Crystals that contain sulfur: computed densities

For 13 crystals that contain sulfur, the densities were calculated with HSE06 using VASP. The values are given below. No calculation is needed for the mean atomic mass, which is fixed by the formula of each crystal.

```
crystal       structure  density (g/cm³)  mean atomic mass (u)
Mg2AlAgS4           I-4            2.942                  39.0
SiS2              I-42d            2.272                  30.7
In2TeS4            I4/m            4.209                  69.4
ZnCu2GeS4            P1            4.326                  49.2
Sn2SeS3            R-3m            4.679                  68.8
ScAgS2            I-42d            3.679                  54.2
ZnHg3TeSe2S        Amm2            7.185                 123.1
CuAgSb2S4        Pmn2_1            5.021                  67.9
NaScS2             R-3m            2.722                  33.0
Pt4Se3S             P-1           11.497                 131.2
Zn2Hg2SeS3          R3m            6.183                  88.4
BaCa2PbBiSbS       I4mm            5.444                 112.5
MgZnS2           Pmc2_1            2.998                  38.5
```

Density and mean atomic mass follow each other loosely: the crystals with a higher density are mostly those with a higher mean atomic mass. Exceptions exist, such as CuAgSb2S4 compared with In2TeS4. The density of CuAgSb2S4 (5.021 g/cm³) is higher than that of In2TeS4 (4.209 g/cm³), but its mean atomic mass (67.9 u) is lower than 69.4 u. In2TeS4 is the less dense of the two even though its atoms are heavier. This is explained by the room they take up: the volume per atom is 27.36 Å³ for In2TeS4 against 22.45 Å³ for CuAgSb2S4. Since density is mean atomic mass divided by volume per atom, the larger volume more than offsets the heavier atoms. Of all entries, Pt4Se3S has the highest density, at 11.497 g/cm³, while SiS2 has the lowest density, at 2.272 g/cm³.

It cannot be concluded from such calculations that every one of these crystals can be synthesised. Some are known only as hypothetical structures.